This table summarises the density, band gap, volume per atom and minimum optical phonon frequency of 17 crystals of space group R3m. Each value comes from a PBE+D3(BJ) calculation run in VASP.

```
crystal      density (g/cm³)  band gap (eV)  volume per atom (Å³)  min. optical phonon at Γ (cm⁻¹)
ZnSiN2                 4.797          0.694                10.513                            163.8
LiBiNF                 7.164          1.448                14.424                             59.1
SiPbN2                 7.271          1.105                15.034                            118.5
PdSO                   5.339          0.580                16.016                            322.1
LuAgPF                 8.436          0.444                16.378                             84.4
PtSO                   8.002          1.144                16.819                            354.7
NbBiC2                 7.377          0.330                18.340                             65.7
WPBr                   8.877          0.000                18.377                            153.4
As2Te2O                6.597          0.000                21.198                           −129.2
ScGaTeSe2              5.591          0.000                23.775                            −44.9
AlGaSbAs               4.732          0.403                25.738                             52.1
Bi2Sb2Se3S3            6.375          0.324                25.908                             21.5
AgBiPI                 7.574          0.000                26.021                             57.2
GaTlTeSe               6.726          0.000                29.669                             33.8
Bi2Te2S                7.669          0.601                30.538                             41.9
La4Te3S3               5.320          0.878                32.293                             15.1
AuBiAsI                7.528          0.151                33.514                             11.0
```

The highest minimum optical phonon frequency in the table belongs to PtSO, at 354.7 cm⁻¹, and the lowest to As2Te2O, at −129.2 cm⁻¹. The minimum optical phonon frequency and the volume per atom broadly move in opposite directions: crystals with a higher minimum optical phonon frequency mostly show a smaller volume per atom.

Bi2Te2S and As2Te2O go against this tendency. Bi2Te2S has the higher minimum optical phonon frequency (41.9 cm⁻¹ against −129.2 cm⁻¹), yet its volume per atom is larger (30.538 Å³ against 21.198 Å³). For the 5 entries that contain tellurium, the mean minimum optical phonon frequency comes to −16.7 cm⁻¹. For all other entries it is 122.0 cm⁻¹. In the table of phonon frequencies, negative entries stand for imaginary frequencies. Any such entry means that the structure is not stable as given. Whether each of these crystals can be made is not something this type of calculation can establish, and some exist only on paper.